## Crystals that contain zinc: mean nearest-neighbour distance, density and formation energy

For this table we took 9 crystals that contain zinc and ran PET-MAD-S 1.6 calculations in UPET 0.3.1 to get their mean nearest-neighbour distance, density and formation energy. The mean atomic mass was simply worked out from each formula and was not part of the calculated results.

```
crystal            mean nearest-neighbour distance (Å)  mean atomic mass (u)  density (g/cm³)  formation energy (eV/atom)
TiZnI6 (R-3)                                      2.77                109.33            5.371                       -0.84
ZnTlCuSb2 (Pmmm)                                  2.76                115.37            7.597                        0.14
ZnCd2Te3 (I-4m2)                                  2.75                112.17            5.671                       -0.58
Zn3Sb2 (Pn-3m)                                    2.72                 87.93            5.880                        0.07
SrHfZn6Ge3 (P-6)                                  2.58                 79.66            7.443                       -0.27
ZnHg3TeSe2S (Pm)                                  2.57                123.09            7.217                       -0.34
Zn3SbP (Pmm2)                                     2.51                 69.77            5.528                       -0.09
Mg3Zn4Cd2Se9 (Cm)                                 2.50                 70.56            4.657                       -1.04
MgZnCdHgS4 (P3)                                   2.44                 66.37            4.716                       -0.92
```

When we lined up mean nearest-neighbour distance against mean atomic mass, the crystals with a larger mean nearest-neighbour distance mostly had a higher mean atomic mass too, though not in every case. TiZnI6 and ZnHg3TeSe2S were among the cases that broke the trend. With 2.77 Å, TiZnI6 had a mean nearest-neighbour distance that was larger than the 2.57 Å of ZnHg3TeSe2S, and still its mean atomic mass of 109.33 u was lower than the 123.09 u of ZnHg3TeSe2S.

For mean nearest-neighbour distance, the range ran from 2.44 Å for MgZnCdHgS4 up to 2.77 Å for TiZnI6. SrHfZn6Ge3 had a mean nearest-neighbour distance of 2.58 Å and ZnHg3TeSe2S one of 2.57 Å, nearly equal, yet the mean atomic mass of SrHfZn6Ge3 was 79.66 u and that of ZnHg3TeSe2S was 123.09 u. Whether each of these crystals can be made was not something these calculations could answer, and some of them exist only on paper.